On the band gaps of crystals of space group I4/mmm that contain sulfur

Here we turn to 6 crystals of space group I4/mmm that contain sulfur. Their band gaps, as listed in the table, come from calculations with PBEsol performed in ABINIT 10.8.3. As for the mean atomic mass, it follows from the formula alone and is not a product of the calculations.

| crystal | band gap (eV) | mean atomic mass (u) |
|---|---|---|
| Pb5Te3S2 | 0.24 | 148.3 |
| Sn5Te3S2 | 0.00 | 104.0 |
| Bi2SO2 | 0.77 | 96.4 |
| Mg8Se5S3 | 1.96 | 42.8 |
| Ba3Y2S6 | 1.56 | 71.1 |
| Ba3SO2 | 1.76 | 79.3 |

Broadly speaking, band gap and mean atomic mass move in opposite directions: the crystals whose band gap is larger mostly show a lower mean atomic mass. The tendency is not without exceptions. Thus Pb5Te3S2 has a larger band gap than Sn5Te3S2 (0.24 eV against 0.00 eV), yet its mean atomic mass is higher: 148.3 u compared with 104.0 u. At the upper end of the band gap values stands Mg8Se5S3 with 1.96 eV. The lower end is held by Sn5Te3S2, with 0.00 eV.